Crystals that contain phosphorus: minimum direct gap, formation energy and effective electron mass

For 11 crystals that contain phosphorus, the table gives the minimum direct gap, formation energy and effective electron mass that VASP yields at the PBEsol level. The column for mean atomic mass follows directly from each formula and involves no calculation of the crystal.

```json
[
  {"crystal": "Al2B2PN3", "structure": "P3m1", "minimum direct gap (eV)": 1.222, "formation energy (eV/atom)": -0.8693, "mean atomic mass (u)": 18.57, "electron mass (mₑ)": 0.565},
  {"crystal": "Al3GaInP5", "structure": "Imm2", "minimum direct gap (eV)": 1.324, "formation energy (eV/atom)": -0.4526, "mean atomic mass (u)": 42.04, "electron mass (mₑ)": 0.362},
  {"crystal": "Al5In3Sb4As2P2", "structure": "Cm", "minimum direct gap (eV)": 0.455, "formation energy (eV/atom)": -0.1883, "mean atomic mass (u)": 73.64, "electron mass (mₑ)": 0.119},
  {"crystal": "Cs4P2S5", "structure": "Cm", "minimum direct gap (eV)": 2.201, "formation energy (eV/atom)": -0.9039, "mean atomic mass (u)": 68.54, "electron mass (mₑ)": 1.074},
  {"crystal": "Mg3SbP", "structure": "P3m1", "minimum direct gap (eV)": 0.711, "formation energy (eV/atom)": -0.4667, "mean atomic mass (u)": 45.13, "electron mass (mₑ)": 0.247},
  {"crystal": "AlIn2As2P", "structure": "P3m1", "minimum direct gap (eV)": 0.472, "formation energy (eV/atom)": -0.2643, "mean atomic mass (u)": 72.91, "electron mass (mₑ)": 0.043},
  {"crystal": "Al4AsP3", "structure": "R3m", "minimum direct gap (eV)": 2.119, "formation energy (eV/atom)": -0.5337, "mean atomic mass (u)": 34.47, "electron mass (mₑ)": 0.316},
  {"crystal": "AlGa2P2N", "structure": "Cm", "minimum direct gap (eV)": 0.403, "formation energy (eV/atom)": -0.4637, "mean atomic mass (u)": 40.40, "electron mass (mₑ)": 0.127},
  {"crystal": "Zr7P4O8", "structure": "P-1", "minimum direct gap (eV)": 0.766, "formation energy (eV/atom)": -2.4030, "mean atomic mass (u)": 46.87, "electron mass (mₑ)": 1.094},
  {"crystal": "Ca3Li3SbAsP", "structure": "P-6", "minimum direct gap (eV)": 0.951, "formation energy (eV/atom)": -1.0078, "mean atomic mass (u)": 40.97, "electron mass (mₑ)": 0.294},
  {"crystal": "MgPbP2", "structure": "I-42d", "minimum direct gap (eV)": 0.417, "formation energy (eV/atom)": -0.0748, "mean atomic mass (u)": 73.36, "electron mass (mₑ)": 0.059}
]
```

A larger effective electron mass tends to go with a larger minimum direct gap in this set. An exception is Zr7P4O8, whose effective electron mass of 1.094 mₑ is larger than that of Al4AsP3 (0.316 mₑ), while its minimum direct gap, 0.766 eV, is smaller than that of Al4AsP3, 2.119 eV. Cs4P2S5 and Zr7P4O8 have nearly the same effective electron mass (1.074 mₑ and 1.094 mₑ) but clearly different values of the minimum direct gap (2.201 eV and 0.766 eV). The minimum direct gap reaches its maximum for Cs4P2S5 (2.201 eV) and its minimum for AlGa2P2N (0.403 eV).